## Computed volume per atom and density for a set of crystals that contain copper

Table 1 gives calculated values of volume per atom and density for 12 crystals that contain copper. The calculations used PET-OMat-S and were run in UPET. The column of mean atomic masses is derived from the formulas, not from the calculations.

| crystal | structure | mean atomic mass (u) | volume per atom (Å³) | density (g/cm³) |
|---|---|---|---|---|
| Rb2TiCu2S4 | P4_2/mcm | 52.7 | 23.58 | 3.709 |
| Cu3AsSe4 | Pmm2 | 72.7 | 22.30 | 5.412 |
| Al2NiCu | P2/m | 44.1 | 12.98 | 5.635 |
| AlCoCu2 | P-3m1 | 53.3 | 12.40 | 7.132 |
| AlNiCuMo | P4mm | 61.3 | 12.94 | 7.865 |
| CuPdSn2 | Pnnm | 101.8 | 20.04 | 8.440 |
| CuPd2Sn | P-6m2 | 98.8 | 18.33 | 8.948 |
| CoCuAg | Imm2 | 76.8 | 13.64 | 9.351 |
| Hf2CoCuSn2 | P3m1 | 119.5 | 18.54 | 10.702 |
| Cu3Ag3Pt | Cmcm | 101.3 | 14.92 | 11.274 |
| Cu3Au2PdSn2 | Pm | 116.1 | 16.57 | 11.629 |
| Cu3Pt2 | P6_3/mmc | 116.2 | 16.13 | 11.958 |

Where the density is higher, the mean atomic mass is usually higher as well. A counterexample is found in AlCoCu2 and Cu3AsSe4. With 7.132 g/cm³ against 5.412 g/cm³, AlCoCu2 has the higher density. With 53.3 u against 72.7 u, its mean atomic mass is still lower than that of Cu3AsSe4. A heavier mean atomic mass raises density, and a larger volume per atom lowers it. For Cu3AsSe4 the second effect dominates, with 22.30 Å³ against 12.40 Å³ for AlCoCu2. It is therefore less dense than AlCoCu2.